## Calculated effective hole mass and effective electron mass of crystals that contain aluminium

For 6 crystals that contain aluminium, the effective hole mass and effective electron mass were computed with r2SCAN+D3(BJ) using VASP, and the results are collected in the following table. The geometries were taken from an earlier relaxation with PBE. Mean atomic masses were derived from the formulas and are not outputs of the calculations.

```
crystal            mean atomic mass (u)  hole mass (mₑ)  electron mass (mₑ)
AlBiSe3 (R3c)                     94.58            0.50               0.805
LaLuAl2O6 (I-42m)                 46.38            1.14               0.708
Al4SbAsP2 (R3m)                   45.82            0.28               0.344
Al2TeC (R3m)                      48.39            0.28               0.307
ZnAl6SnN8 (Pm)                    28.63            0.78               0.281
AlGa3O6 (R3)                      33.21            1.50               0.277
```

The smallest effective electron mass was calculated for AlGa3O6, 0.277 mₑ, whereas AlBiSe3 reaches the largest effective electron mass in the set, 0.805 mₑ. A broad positive relation between mean atomic mass and effective electron mass is observed: a higher mean atomic mass mostly goes with a larger effective electron mass. Compare Al2TeC and LaLuAl2O6: the mean atomic mass is higher for Al2TeC (48.39 u against 46.38 u), whereas the effective electron mass of Al2TeC is smaller (0.307 mₑ against 0.708 mₑ). This does not follow the tendency. LaLuAl2O6 and Al4SbAsP2 have nearly the same mean atomic mass (46.38 u and 45.82 u) but clearly different effective electron masses (0.708 mₑ and 0.344 mₑ).